## Calculated lattice parameter a and Young's modulus of crystals of the Cu3Au type

In the following table, 15 crystals of the Cu3Au type are compared by their lattice parameter a and Young's modulus, as calculated with PBEsol in GPAW 26.7.0.

```
crystal	a (Å)	Young's modulus (GPa)
Fe3Sn	3.75	187.9
Fe3Sb	3.77	130.9
HfZn3	3.98	129.0
Zn3Pb	4.22	17.6
MgGa3	4.16	41.6
YPd3	4.06	166.9
Li3As	3.93	47.0
Pd3Sn	3.98	175.7
LaPd3	4.16	141.6
Zn3W	3.80	227.0
CaPb3	4.86	50.0
CoIr3	3.75	537.7
Mg3Hg	4.36	51.4
ScPd3	3.95	187.7
MgZr3	4.41	114.9
```

Values of the Young's modulus extend from 537.7 GPa in the case of CoIr3 to 17.6 GPa in the case of Zn3Pb. Across the table, the lattice parameter a is usually smaller where the Young's modulus is higher. Against this tendency, the lattice parameter a of LaPd3 is larger than that of Li3As, 4.16 Å as opposed to 3.93 Å, even though LaPd3 has the higher Young's modulus of the two (141.6 GPa as opposed to 47.0 GPa).